### Calculated values of distance to the site's neighbours and density of states near the Fermi level for point defects in crystals that contain molybdenum

Calculations with PBE in VASP were made for 16 point defects in crystals that contain molybdenum, and the distance to the site's neighbours and density of states near the Fermi level obtained from them are listed below.

| crystal | crystal structure | defect | mean distance to neighbours (Å) | DOS within 0.4 eV of the Fermi level (states/eV per atom) |
|---|---|---|---|---|
| WMoN2 | P3m1 | 16.7% V | 1.887 | 0.7 |
| ZrMo2 | cubic Laves | Y-doped, cell of 24 atoms | 3.219 | 0.7 |
| TiMoC | P3m1 | N-doped, cell of 27 atoms | 2.112 | 0.6 |
| VMoC | Cm | 12.5% Nb, +1% biaxial strain in the (11-20) plane | 2.133 | 0.5 |
| HfTi2MoN4 | P3m1 | Nb-doped, cell of 32 atoms | 2.234 | 0.5 |
| Al7Pt3WMo | P312 | 11.1% Ga | 2.798 | 0.5 |
| MoN | P6_3/mmc | S-doped, cell of 32 atoms | 2.319 | 0.5 |
| NbW2Mo | Pmmm | 25% Ta | 2.773 | 0.5 |
| TaMo2N3 | Pmm2 | 12.5% Nb | 2.211 | 0.4 |
| NbAl10Mo | P312 | Fe-doped, cell of 36 atoms | 2.792 | 0.4 |
| MoP | WC type | As-doped, cell of 36 atoms | 2.517 | 0.4 |
| HfMoCN | P3m1 | O-doped, cell of 36 atoms | 2.288 | 0.4 |
| W2MoN3 | Pmn2_1 | 16.7% O | 2.207 | 0.4 |
| Al5CuWMo | P4/mmm | Ti-doped, cell of 32 atoms | 2.814 | 0.3 |
| MoSiN2 | P3m1 | 11.1% Sn | 2.069 | 0.1 |
| ReWMo2S8 | – | 25% Nb, sheet | 2.454 | 0.1 |

The distance to the site's neighbours and the density of states near the Fermi level did not show any clear connection here. Of all the crystals listed, Y-doped ZrMo2 had the largest distance to the site's neighbours and WMoN2 with 16.7% V the smallest.